This table holds calculated values for 6 crystals with the rock-salt structure that contain iodine. It gives their band gap and mean nearest-neighbour distance. SCAN in VASP was used. Note on the mean atomic mass: it is taken from the formula. It was not calculated.

```
crystal  band gap (eV)  mean atomic mass (u)  mean nearest-neighbour distance (Å)
LiI                5.0                  66.9                               3.0022
AgI                1.0                 117.4                               3.0470
NaI                4.5                  74.9                               3.2118
InI                1.5                 120.9                               3.4805
KI                 4.6                  83.0                               3.5292
CsI                4.4                 129.9                               3.8784
```

Crystals with a larger mean nearest-neighbour distance mostly have a higher mean atomic mass. The tendency does not hold for NaI and AgI. The mean nearest-neighbour distance of NaI is larger (3.2118 Å, against 3.0470 Å for AgI). Its mean atomic mass is lower (74.9 u, against 117.4 u). Consider LiI 3.0022 Å, NaI 3.2118 Å, KI 3.5292 Å. One element goes down a group from each crystal to the next. The mean nearest-neighbour distance rises every time.